The table below lists the mean nearest-neighbour distance and density of states near the Fermi level of 7 crystals of space group P-6m2 that contain silicon, all calculated with PBE in SIESTA.

```
crystal    mean nearest-neighbour distance (Å)  DOS within 0.2 eV of the Fermi level (states/eV per atom)
InNi4Si                                  2.405                                                       0.62
Na6SiTe                                  2.959                                                       0.22
MgSiN2                                   1.886                                                       0.65
Pt4Si3Ge3                                2.543                                                       0.36
AlNi4Si                                  2.355                                                       0.55
Ni4SiGe                                  2.352                                                       0.61
BeSiN2                                   1.702                                                       0.13
```

The mean nearest-neighbour distance ranges from 1.702 Å for BeSiN2 up to 2.959 Å for Na6SiTe. In these crystals, the mean nearest-neighbour distance does not follow the density of states near the Fermi level in any clear way.